The following table holds density of states near the Fermi level and maximum atomic spin moment of 9 crystals of space group Fm-3m, as computed with PBE in CP2K. We take structures that were relaxed beforehand with PBEsol, not with the method of these calculations. The column of mean atomic mass comes from the chemical formula alone.

```
crystal,DOS within 0.2 eV of the Fermi level (states/eV per atom),max. spin moment of an atom (μB),mean atomic mass (u)
HfRuPb2O6,0.28,1.398,79.00
La2MnNiS6,0.34,3.206,58.38
La2TiMnS6,0.35,3.260,57.30
Sr2TiReO6,0.41,0.323,50.53
BaSrRu2O6,0.51,1.103,52.31
Mn3Ga,0.80,3.218,58.63
Ti3Sn,0.87,1.253,65.58
CaRu2GeO6,1.09,0.000,41.08
MnFePd6,1.66,4.323,93.66
```

The table shows the maximum atomic spin moment mostly following the mean atomic mass: higher mean atomic mass, larger maximum atomic spin moment. Compare HfRuPb2O6 with La2TiMnS6: the mean atomic mass of HfRuPb2O6 is higher (79.00 u against 57.30 u), and still its maximum atomic spin moment is smaller, at 1.398 μB against 3.260 μB. The maximum atomic spin moment spans from 0.000 μB for CaRu2GeO6 to 4.323 μB for MnFePd6.